## Table of surface energy and mean nearest-neighbour distance for films with (100) faces

Calculated values of the surface energy and mean nearest-neighbour distance for 6 films with (100) faces are collected in the table. The calculations used rigid-ion Morse in LAMMPS 22 Jul 2025.

| crystal | crystal structure | film | surface energy (J/m²) | mean nearest-neighbour distance (Å) |
|---|---|---|---|---|
| TiGeO4(100) | Cmmm | 13.0 Å | 1.84 | 1.855 |
| SnO2(100) | P4_2/nmc | 10.8 Å | 1.79 | 2.013 |
| Al2O3(100) | C2/m | 11.4 Å | 1.72 | 1.746 |
| ZrTiO4(100) | C2/m | 15.6 Å | 1.28 | 1.940 |
| MgSiO3(100) | C2/m | 20.7 Å | 1.23 | 1.756 |
| ZrGeO4(100) | C2/m | 11.2 Å | 1.17 | 1.860 |

Comparing the mean nearest-neighbour distance with the surface energy does not reveal any clear pattern here. Looking at the mean nearest-neighbour distance column, the largest value belongs to SnO2(100) (2.013 Å) and the smallest to Al2O3(100) (1.746 Å).